**Crystals of space group P2_1/m: mean nearest-neighbour distance and formation energy**

For 14 crystals of space group P2_1/m, the mean nearest-neighbour distance and formation energy were calculated with LDA using SIESTA 5.4.2. The results are collected in the following table.

```
crystal   mean nearest-neighbour distance (Å)  formation energy (eV/atom)
SiGe2Sb4                                 2.67                        0.34
SnSeS                                    2.63                       -0.49
SiGe2P4                                  2.30                        0.23
PdIrSi2                                  2.40                       -0.71
RbY2AgF8                                 2.25                       -3.71
ZrPtSe4                                  2.57                       -0.85
Ti2CuIr                                  2.52                       -0.38
WMoO6                                    1.82                       -2.37
HfTiB2                                   2.11                       -0.85
TiMoTe4                                  2.72                       -0.48
NiPdSi2                                  2.31                       -0.58
MgSb2                                    2.92                       -0.11
PtSeS                                    2.42                       -0.46
ZnSnO2                                   2.02                       -1.47
```

- The formation energy ranges from -3.71 eV/atom for RbY2AgF8 to 0.34 eV/atom for SiGe2Sb4.
- Crystals with a larger mean nearest-neighbour distance tend to have a higher formation energy as well, although the relation is not strict.
- A counterexample is provided by SnSeS and SiGe2P4. The former has the larger mean nearest-neighbour distance, 2.63 Å as opposed to 2.30 Å, but the lower formation energy, -0.49 eV/atom as opposed to 0.23 eV/atom.
- A comparison of group means shows that the 4 crystals that contain silicon average -0.18 eV/atom in formation energy, and the others -1.12 eV/atom.